**Crystals that contain aluminium: density and mean nearest-neighbour distance**

The table below gives the density and mean nearest-neighbour distance of 11 crystals that contain aluminium, calculated with PET-OMat-S in UPET. Unlike the other columns, the mean atomic mass is taken from the formula rather than from the calculations.

```json
[
  {"crystal": "AlInCu2O4 (C2/m)", "density (g/cm³)": 5.669, "mean atomic mass (u)": 41.61, "mean nearest-neighbour distance (Å)": 1.91},
  {"crystal": "ScAlIn2N4 (Fmmm)", "density (g/cm³)": 6.401, "mean atomic mass (u)": 44.70, "mean nearest-neighbour distance (Å)": 2.19},
  {"crystal": "AlInP2 (Pmn2_1)", "density (g/cm³)": 3.611, "mean atomic mass (u)": 50.94, "mean nearest-neighbour distance (Å)": 2.42},
  {"crystal": "Al5NiCu4 (C2/m)", "density (g/cm³)": 5.425, "mean atomic mass (u)": 44.78, "mean nearest-neighbour distance (Å)": 2.45},
  {"crystal": "Al2Ga5InAs8 (Pm)", "density (g/cm³)": 4.743, "mean atomic mass (u)": 69.80, "mean nearest-neighbour distance (Å)": 2.50},
  {"crystal": "AlCo2Ir (Immm)", "density (g/cm³)": 11.130, "mean atomic mass (u)": 84.27, "mean nearest-neighbour distance (Å)": 2.51},
  {"crystal": "AlGa4SbAs4 (Imm2)", "density (g/cm³)": 4.842, "mean atomic mass (u)": 72.73, "mean nearest-neighbour distance (Å)": 2.52},
  {"crystal": "ZnAl4Ni (I422)", "density (g/cm³)": 4.271, "mean atomic mass (u)": 38.67, "mean nearest-neighbour distance (Å)": 2.54},
  {"crystal": "Al2CuPt (P4/mmm)", "density (g/cm³)": 9.213, "mean atomic mass (u)": 78.15, "mean nearest-neighbour distance (Å)": 2.63},
  {"crystal": "AlCu2Mo3 (P4/mmm)", "density (g/cm³)": 8.562, "mean atomic mass (u)": 73.65, "mean nearest-neighbour distance (Å)": 2.66},
  {"crystal": "AlIn4Sb4As (Imm2)", "density (g/cm³)": 5.156, "mean atomic mass (u)": 104.82, "mean nearest-neighbour distance (Å)": 2.77}
]
```

At 2.77 Å, the mean nearest-neighbour distance of AlIn4Sb4As exceeds that of every other entry, and at 1.91 Å, the mean nearest-neighbour distance of AlInCu2O4 is below all the rest. As a rule, though not without exceptions, the crystals with a larger mean nearest-neighbour distance are also those with a higher mean atomic mass. One departure from the trend involves ZnAl4Ni and AlInP2. The mean nearest-neighbour distance is 2.54 Å for ZnAl4Ni and 2.42 Å for AlInP2, whereas the mean atomic mass is 38.67 u and 50.94 u respectively, so the mean atomic mass of ZnAl4Ni is lower despite its larger mean nearest-neighbour distance. AlGa4SbAs4 and ZnAl4Ni are practically level in mean nearest-neighbour distance, with 2.52 Å and 2.54 Å, yet their mean atomic mass differs clearly, being 72.73 u for the former and 38.67 u for the latter.